Values of maximum zone-centre phonon frequency without LO shift, density, mean nearest-neighbour distance and minimum optical phonon frequency calculated for crystals that contain germanium

The maximum zone-centre phonon frequency without LO shift, density, mean nearest-neighbour distance and minimum optical phonon frequency reported here for 10 crystals that contain germanium are calculated values. They were obtained with SevenNet 0.13.0, using SevenNet-l3i5.

```
crystal             structure  max. phonon at Γ, no LO shift (cm⁻¹)  density (g/cm³)  mean nearest-neighbour distance (Å)  min. optical phonon at Γ (cm⁻¹)
VCd2Ge                 P4/mmm                                 153.0            7.829                                2.874                               54
Sc2GeTe2Se2              Imm2                                 211.3            5.120                                2.735                              -96
W3Si5Ge                  Fmm2                                 464.9           10.079                                2.626                               67
ScGeSbS4                I-4m2                                 269.6            3.937                                2.619                             -165
Pd4SiGe3                   Pm                                 304.9            8.546                                2.505                               63
Ta2GeC                   P3m1                                 704.0           11.104                                2.181                               20
Zr3GeO8                  Pmmm                                 665.1            6.016                                2.155                             -282
TiGeO3       cubic perovskite                                 556.0            4.788                                2.101                             -283
Mg2TiGeO6                C2/m                                 680.2            4.520                                1.962                             -197
Hf2SiGeO8                C2/m                                 778.5            7.533                                1.882                               81
```

The density ranges from 3.937 g/cm³ for ScGeSbS4 to 11.104 g/cm³ for Ta2GeC. In general, a higher minimum optical phonon frequency is accompanied by a higher density. An exception to this trend is Hf2SiGeO8: its minimum optical phonon frequency is higher than that of Ta2GeC (81 cm⁻¹ vs 20 cm⁻¹), yet its density is lower (7.533 g/cm³ vs 11.104 g/cm³). A further exception is found for ScGeSbS4 and Zr3GeO8: ScGeSbS4 has the higher minimum optical phonon frequency of the two (-165 cm⁻¹ against -282 cm⁻¹), yet its density (3.937 g/cm³) is lower than that of Zr3GeO8 (6.016 g/cm³). When the crystals are divided according to whether they contain silicon, the mean density is 8.719 g/cm³ for the 3 that do and 6.188 g/cm³ for those that do not. Imaginary phonon frequencies are listed as negative numbers in the table. Their presence shows that the structure is not stable in the given form. It should be kept in mind that these calculations give no indication of whether all of the crystals can be prepared. Some of them exist only on paper.